For this part of the report we calculated the refractive index at 193 nm, onset of strong absorption, minimum direct gap and extinction coefficient at 193 nm of 8 crystals that contain germanium using rev-vdW-DF2 in VASP, and the results are collected in the table.

```
crystal,structure,refractive index at 193 nm,onset of absorption above 10 per μm (eV),minimum direct gap (eV),extinction coefficient at 193 nm
GeH4,P2_12_12_1,2.88,6.240,5.6,0.304
Ge3SnO6,R3,2.00,3.256,3.2,0.803
GePb5O8,P-1,1.70,2.355,2.2,1.461
Mg2ZnGe3O6,Pm,1.84,2.008,1.7,1.425
GeH4,C2/c,1.53,3.262,1.6,1.031
PdGeS3,C2/m,2.04,1.869,1.3,1.870
PdGeO3,C2/m,1.62,3.575,0.9,0.974
In2Ge2O5,P-3m1,1.51,1.713,0.4,1.429
```

Looking at the onset of strong absorption, the two ends are GeH4 (P2_12_12_1) (6.240 eV) and In2Ge2O5 (1.713 eV). In general, the onset of strong absorption goes down as the extinction coefficient at 193 nm goes up, although not in every case. GePb5O8 and Mg2ZnGe3O6 depart from this pattern. The extinction coefficient at 193 nm is higher for GePb5O8 (1.461) than for Mg2ZnGe3O6 (1.425), yet the onset of strong absorption of GePb5O8, at 2.355 eV, is higher than the 2.008 eV found for Mg2ZnGe3O6.